This table summarises the refractive index and band gap of 12 crystals of two elements. Each value comes from a PBEsol calculation run in the unnamed code.

<table>
<tr><th>crystal</th><th>long-wavelength refractive index</th><th>band gap (eV)</th></tr>
<tr><td>CsCl (CsCl type)</td><td>1.7</td><td>5.23</td></tr>
<tr><td>HfS2 (Pca2_1)</td><td>3.5</td><td>0.99</td></tr>
<tr><td>HfO2 (Pbcn)</td><td>2.2</td><td>4.68</td></tr>
<tr><td>AuCl (I4_1/amd)</td><td>2.4</td><td>1.43</td></tr>
<tr><td>CaCl2 (Pnma)</td><td>1.9</td><td>4.99</td></tr>
<tr><td>TiO2 (P4_2/nmc)</td><td>2.8</td><td>2.45</td></tr>
<tr><td>GeO2 (I-42d)</td><td>1.7</td><td>3.75</td></tr>
<tr><td>Li2O (antifluorite)</td><td>1.7</td><td>4.88</td></tr>
<tr><td>TeO2 (P2_12_12_1)</td><td>2.3</td><td>2.91</td></tr>
<tr><td>MgS (P6_3mc)</td><td>2.0</td><td>3.32</td></tr>
<tr><td>LiC (Immm)</td><td>1.8</td><td>3.16</td></tr>
<tr><td>GeO2 (rutile)</td><td>2.1</td><td>1.57</td></tr>
</table>

Crystals with a higher refractive index generally have a smaller band gap, although the trend is not without exceptions. For HfO2 and LiC the pattern is reversed: HfO2 has the higher refractive index (2.2 vs 1.8) but the larger band gap (4.68 eV vs 3.16 eV).

Band gaps calculated with PBEsol are usually smaller than measured ones.